For each of 6 films with (010) faces the table gives band gap, mean nearest-neighbour distance and electron affinity from PBEsol calculations run in Quantum ESPRESSO.

| crystal | crystal structure | film | band gap (eV) | mean nearest-neighbour distance (Å) | electron affinity (eV) |
|---|---|---|---|---|---|
| CuAgS(010) | Pnma | 4.0 Å | 2.35 | 2.220 | 3.022 |
| Nb2O5(010) | Pmmn | 19.3 Å | 1.11 | 1.863 | 4.708 |
| AlBN2(010) | Cm | 6.8 Å | 1.91 | 1.564 | 2.745 |
| Sb4Te3Se3(010) | C2/m | 8.3 Å | 0.66 | 2.676 | 4.157 |
| Cd3Te2Se(010) | Imm2 | 20.2 Å | 0.86 | 2.689 | 4.444 |
| LiYO2(010) | P2_1/c | 15.2 Å | 3.04 | 1.968 | 1.524 |

No crystal in the table exceeds LiYO2(010) in band gap (3.04 eV), and none falls below Sb4Te3Se3(010) (0.66 eV). A larger electron affinity generally goes with a smaller band gap here, though not in every case. The tendency fails for Nb2O5(010) compared with Sb4Te3Se3(010). Its electron affinity is larger (4.708 eV against 4.157 eV), but its band gap is larger (1.11 eV against 0.66 eV).